r2SCAN+rVV10 calculations in VASP gave the formation energy, density, volume per atom and band gap listed here for 9 crystals that contain selenium.

```
crystal           formation energy (eV/atom)  density (g/cm³)  volume per atom (Å³)  band gap (eV)
W4TeSe5S2 (P3m1)                     -0.5986             8.91                  20.5           0.33
NbMoSe3S (P3m1)                      -0.9242             6.10                  20.8           0.00
TiMo3Se8 (Imm2)                      -0.8163             6.37                  21.0           0.00
Na4SeS5 (Cm)                         -0.8657             2.61                  21.0           1.32
NbW2MoSe8 (Pmm2)                     -0.7327             7.81                  21.1           0.00
MgZn2CdSeS3 (Cm)                     -1.0642             4.13                  22.2           2.28
ZrVSe4 (P2/m)                        -1.1569             5.52                  23.0           0.00
Sn4Se3S (Pm)                         -0.5020             5.84                  26.4           0.83
Hg5TeSe4 (I-4m2)                     -0.1972             7.92                  30.3           0.00
```

There is no clear link between formation energy and volume per atom here. Hg5TeSe4 tops the table in volume per atom with 30.3 Å³, while W4TeSe5S2 is at the bottom with 20.5 Å³. Mean volume per atom: 21.0 Å³ for the 3 crystals that contain molybdenum, 23.9 Å³ for the others.